Calculated density of states near the Fermi level and volume per atom of crystals of space group P6_3/mmc

Each of the 13 crystals of space group P6_3/mmc in the table was calculated with r2SCAN in VASP, and the rows give the resulting density of states near the Fermi level and volume per atom.

```
crystal,DOS within 0.2 eV of the Fermi level (states/eV per atom),volume per atom (Å³)
ReB2,0.19,9.11
RbCuCl3,0.61,24.54
Li2MgSb,0.39,21.94
ScSn3,0.59,24.64
LuAl3,0.32,18.44
GaHg3,0.34,24.15
TlSe,0.50,33.38
Nb2AsC,0.33,14.37
MgGaAu2,0.21,18.05
Zr2InN,0.40,17.49
Nb2SbC,0.51,15.96
Nb2PC,0.31,13.64
Hf3Bi,1.17,22.21
```

- The volume per atom and the density of states near the Fermi level move mostly in the same direction: a larger volume per atom usually goes with a higher density of states near the Fermi level.
- Compare GaHg3 with Nb2SbC: although GaHg3 has the larger volume per atom, 24.15 Å³ as opposed to 15.96 Å³, its density of states near the Fermi level (0.34 states/eV per atom) is lower than that of Nb2SbC (0.51 states/eV per atom).
- A further exception is TlSe: its volume per atom of 33.38 Å³ is larger than that of Hf3Bi (22.21 Å³), yet its density of states near the Fermi level of 0.50 states/eV per atom is lower than that of Hf3Bi, which is 1.17 states/eV per atom.
- Li2MgSb and Hf3Bi have nearly the same volume per atom, 21.94 Å³ and 22.21 Å³, but clearly different density of states near the Fermi level: 0.39 states/eV per atom against 1.17 states/eV per atom.